This data set lists the Young's modulus and lattice parameter b of 10 crystals of space group Amm2 that contain carbon. All values were calculated with PBEsol in VASP 6.6.1.

| crystal | Young's modulus (GPa) | b (Å) |
|---|---|---|
| Nb3CN2 | 409.9 | 9.15 |
| Ta2MoCN2 | 465.5 | 9.09 |
| TiNb2CN2 | 424.9 | 8.84 |
| Nb2WCN2 | 595.7 | 8.78 |
| V3CN2 | 401.8 | 8.55 |
| ZrHf3CN | 269.8 | 7.53 |
| Si7C | 155.0 | 7.36 |
| Si3PbC4 | 311.1 | 6.50 |
| HfSi3C4 | 234.7 | 6.47 |
| Si3SnC4 | 346.9 | 6.42 |

- Across the set, Young's modulus ranges from 155.0 GPa for Si7C to 595.7 GPa for Nb2WCN2.
- Sorting the table by lattice parameter b shows that the Young's modulus is mostly higher where the lattice parameter b is larger, though not in every case.
- The trend does not hold for Nb3CN2 and Nb2WCN2. Although Nb3CN2 has the larger lattice parameter b of the two (9.15 Å versus 8.78 Å), its Young's modulus of 409.9 GPa is lower than that of Nb2WCN2 (595.7 GPa).
- The mean Young's modulus is 261.9 GPa for the 4 crystals that contain silicon and 427.9 GPa for those that do not.